## Worked example: density and Fermi velocity for crystals of two elements

This exercise uses calculated data for 18 crystals of two elements. The table gives density and Fermi velocity, obtained with PBE in Quantum ESPRESSO.

```
crystal              density (g/cm³)  mean Fermi velocity (×10⁵ m/s)
SrSi2 (CdI2 type)                3.4                           6.120
TiSi (NiAs type)                 3.7                           3.050
NbAl2 (fluorite)                 4.0                           3.732
Al3In (Cmmm)                     4.2                          11.492
CaIn (CsCl type)                 4.5                           8.773
LiAg (CsCl type)                 6.0                          10.138
AlIn3 (P-6m2)                    6.2                          10.987
AlSn3 (P-6m2)                    6.3                          10.444
ScCu2 (I4/mmm)                   6.3                           4.964
RuSi2 (I4/mmm)                   6.6                           4.773
NaPb (CsCl type)                 6.6                          10.892
BaPb (Cmcm)                      6.7                           3.758
Al2W (antifluorite)              6.9                           3.764
Fe3Si (Fm-3m)                    7.4                           2.833
HfP (rock salt)                  9.7                           8.905
CoRu (Cmme)                     10.3                           3.190
LaHg2 (P6/mmm)                  11.1                           5.125
CuAu3 (Cu3Au type)              16.5                           9.008
```

Plotting the density against the Fermi velocity would give a scattered picture. In this table the two show no clear connection. PBE usually gives volumes slightly larger than measured. The densities are therefore slightly too low.